**Crystals of three elements: calculated Young's modulus and density**

For 9 crystals of three elements, the Young's modulus and density were calculated with MACE-MPA-0 using MACE, and the results are collected in the table below.

| crystal | Young's modulus (GPa) | density (g/cm³) |
|---|---|---|
| Lu2MgGa (Heusler) | 75.1 | 8.0 |
| SiSn6O8 (F-43m) | 28.9 | 5.1 |
| Fe3Ni7Pt2 (Pmmm) | 263.7 | 11.1 |
| FePdB2 (I-4m2) | 181.6 | 8.3 |
| Ga12CoIr3 (Amm2) | 131.7 | 8.8 |
| Zn2CrTe3 (Imm2) | 39.7 | 5.1 |
| GaCuO2 (P-6m2) | 40.0 | 5.9 |
| TaNbCo6 (Fm-3m) | 292.2 | 10.7 |
| LiGaSe2 (Ibam) | 24.3 | 3.8 |

Of the crystals listed, Fe3Ni7Pt2 has the highest density (11.1 g/cm³) and LiGaSe2 the lowest (3.8 g/cm³). The density and the Young's modulus broadly move together: crystals with a higher density mostly show a higher Young's modulus. Fe3Ni7Pt2 and TaNbCo6 go against this tendency. Fe3Ni7Pt2 has the higher density (11.1 g/cm³ against 10.7 g/cm³), yet its Young's modulus is lower (263.7 GPa against 292.2 GPa).